Films with (110) faces: work function and density of states near the Fermi level

Below are the work function and density of states near the Fermi level of 19 films with (110) faces. They come from LDA calculations in VASP. The structures come from an earlier relaxation with PBEsol.

```
crystal        crystal structure                     film  work function (eV)  DOS within 0.2 eV of the Fermi level (states/eV per atom)
LaSe(110)                      –   8 Å, La at the surface               2.803                                                        0.7
NbVN2(110)                Cmc2_1                   11.8 Å               3.223                                                        0.5
ScN(110)               rock salt                    4.7 Å               3.670                                                        0.3
LiAl(110)                  Fd-3m                   11.2 Å               4.196                                                        0.2
In5TlTe3(110)                  –  12 Å, Tl at the surface               4.362                                                        0.4
MgAu(110)              CsCl type                   11.5 Å               4.368                                                        0.3
TiNbSi4(110)                F222                    4.1 Å               4.393                                                        0.8
TiVC2(110)                P4/mmm                   16.8 Å               4.439                                                        0.4
HfW(110)               CsCl type                   11.6 Å               4.548                                                        1.4
WSiGe(110)                  I4mm                    9.2 Å               4.629                                                        0.6
TiCoSi(110)                    –   8 Å, Ti at the surface               4.667                                                        0.8
TiFe(110)                      –  12 Å, Fe at the surface               4.678                                                        0.7
AlFe(110)              CsCl type                    8.0 Å               4.798                                                        1.1
Pd(110)                      fcc                    6.8 Å               5.139                                                        2.3
CoSi2(110)                     –   8 Å, Si at the surface               5.209                                                        0.7
FeRh(110)              CsCl type                   10.5 Å               5.214                                                        1.2
CoPtSiGe(110)               P4mm                    4.6 Å               5.250                                                        0.8
Fe2PdPt(110)                Pmmm                    8.7 Å               5.313                                                        1.0
CoNiPd2(110)                Pmmm                    8.5 Å               5.411                                                        1.5
```

In most cases, a larger work function goes with a higher density of states near the Fermi level. An exception is CoSi2(110). Its work function of 5.209 eV is larger than the 4.548 eV of HfW(110). Its density of states near the Fermi level of 0.7 states/eV per atom is lower than the 1.4 states/eV per atom of HfW(110).

MgAu(110) and LaSe(110) form another counterexample. The work function of MgAu(110) is larger (4.368 eV against 2.803 eV), while its density of states near the Fermi level is lower (0.3 states/eV per atom against 0.7 states/eV per atom). The work function of Pd(110) (5.139 eV) is close to that of FeRh(110) (5.214 eV). The density of states near the Fermi level, however, is 2.3 states/eV per atom for Pd(110) and 1.2 states/eV per atom for FeRh(110).